## Table of ionisation energy and effective hole mass for single layers

Below are the ionisation energy and effective hole mass of 13 single layers. All values were calculated with r2SCAN, using VASP.

```
crystal     ionisation energy (eV)  hole mass (mₑ)
GeSb2Te4                       5.0           0.252
GeBiSbTe4                      5.1           0.473
CaH2O2                         5.2           1.352
GeBiSbS4                       5.7           1.021
ZrHf3Se8                       6.0           0.198
BN                             6.0           0.654
GeSeS                          6.1           0.361
ZrHf3Se6S2                     6.1           0.210
Hf3Se2S4                       6.1           0.238
Zr3TeSeS4                      6.2           0.272
PtSnSe2S2                      6.3           0.415
Hf2SeS3                        6.4           0.243
ZnPbCl6                        8.4           3.797
```

For these crystals, the effective hole mass gives no clear indication of the ionisation energy. Averaged over the 3 crystals that contain antimony, the ionisation energy is 5.3 eV. Averaged over the others, it is 6.3 eV.